## Elastic constant C44 and elastic constant C12 of crystals of space group P4/mmm that contain platinum

For 10 crystals of space group P4/mmm that contain platinum, the elastic constant C44 and elastic constant C12 given here were calculated with PET-OMAD-S, using UPET. The mean atomic mass is taken from the formula of each crystal, not from the calculations.

```
crystal   mean atomic mass (u)  C44 (GPa)  C12 (GPa)
TaPt                       188      146.9         98
LiCdPt6                    161       94.7        175
PtPbTeSe                   152        7.0        110
HgPtTeSe                   151       12.2        115
LiMgPt6                    150      111.0        136
AlPt5P                     148       70.3        203
CdPtTeSe                   129       12.5        112
Ti2PtW                     119       71.5        136
ZnPtTeSe                   117       18.5        108
Cu2AgPt                    108       92.2         57
```

The elastic constant C12 does not follow the mean atomic mass in any clear way here. Of all entries, Cu2AgPt has the lowest elastic constant C12 at 57 GPa, and AlPt5P the highest at 203 GPa. Moving one element down its group gives the series ZnPtTeSe 108 GPa, CdPtTeSe 112 GPa, HgPtTeSe 115 GPa, and along it the elastic constant C12 grows with each step.